The table brings together 10 crystals that contain sulfur and their volume per atom and maximum zone-centre phonon frequency without LO shift, every figure the result of a calculation with HISS, run in the unnamed code.

```
crystal   structure  volume per atom (Å³)  max. phonon at Γ, no LO shift (cm⁻¹)
PbS       rock salt                 26.32                                 22.72
SnS            Pnma                 25.25                                311.26
Ta2S5          Cmmm                 24.73                                416.05
HgS       rock salt                 20.65                                 85.04
ZnS          P6_3mc                 19.58                                355.54
TiS2       P4_2/mnm                 19.27                                427.97
TiS2         rutile                 19.27                                428.01
AlCuS2        I-42d                 18.53                                455.27
AlCu2BS4        I-4                 16.24                                664.85
TiS       NiAs type                 14.28                                355.80
```

On the whole, crystals with a larger volume per atom have a lower maximum zone-centre phonon frequency without LO shift, though the rule is not strict. The trend is not without exceptions. The volume per atom of TiS2 (rutile) is larger than that of TiS, 19.27 Å³ compared with 14.28 Å³, but the maximum zone-centre phonon frequency without LO shift of TiS2 (rutile) is higher: 428.01 cm⁻¹ against 355.80 cm⁻¹. For maximum zone-centre phonon frequency without LO shift, AlCu2BS4 sits at the upper end of the table with 664.85 cm⁻¹ and PbS at the lower end with 22.72 cm⁻¹.